Crystals that contain lead: bulk modulus and shear modulus

The numbers below are calculated, not measured. They give bulk modulus and shear modulus for 7 crystals that contain lead, from PET-MAD-S 1.6 runs in UPET.

| crystal | bulk modulus (GPa) | shear modulus (GPa) |
|---|---|---|
| Si2PbN4 (Pm) | 151.5 | 72.9 |
| Sr3PbF8 (Cmmm) | 74.3 | 33.2 |
| Si3Pb2 (Cm) | 55.6 | 29.1 |
| SnPb3F8 (Pm-3m) | 75.0 | 23.6 |
| Pb6Te3Se2S (Cm) | 42.7 | 21.8 |
| Li4PbSe2I2 (P4/mmm) | 24.6 | 12.1 |
| Cs4SnPb3I12 (Im-3m) | 15.3 | 7.3 |

The bulk modulus ranges from 15.3 GPa for Cs4SnPb3I12 to 151.5 GPa for Si2PbN4. There is a rough trend. A higher bulk modulus mostly comes with a higher shear modulus. SnPb3F8 and Sr3PbF8 go against this. SnPb3F8 has the higher bulk modulus of the two (75.0 GPa against 74.3 GPa), but its shear modulus is lower: 23.6 GPa against 33.2 GPa.

Calculations like these cannot show that every crystal here can be made. Some of them are only known on paper.